The table below lists the band gap and mean nearest-neighbour distance of 12 films that contain gallium, calculated with LDA in SIESTA.

```
crystal          crystal structure                     film  band gap (eV)  mean nearest-neighbour distance (Å)
Ga2O3(100)                    C2/m                   11.9 Å          2.267                                 1.86
AlGaInAs3(100)                   –   8 Å, As at the surface          1.011                                 2.47
GaN(110)                         –   8 Å, Ga at the surface          0.000                                 2.03
Zn2GaNi4Si(110)                  –   8 Å, Si at the surface          0.000                                 2.38
Ga6Cu5Pt4(110)                   –  10 Å, Pt at the surface          0.000                                 2.42
Ga2Cu(110)                       –  10 Å, Ga at the surface          0.000                                 2.46
TiGaSb(100)                   Fdd2                    6.6 Å          0.000                                 2.65
Ga6In4Cu5(110)                   –  10 Å, In at the surface          0.000                                 2.47
Ga6Co4Cu5(110)                   –  10 Å, Co at the surface          0.000                                 2.32
Ga3In2N5(110)                    –   8 Å, In at the surface          0.000                                 2.08
ZnGaNi2(110)                     –   8 Å, Ga at the surface          0.000                                 2.38
Zn2GaNi4Pb(110)                  –   8 Å, Pb at the surface          0.000                                 2.42
```

The mean nearest-neighbour distance ranges from 1.86 Å for Ga2O3(100) to 2.65 Å for TiGaSb(100). No clear relation between the band gap and the mean nearest-neighbour distance can be seen in this table.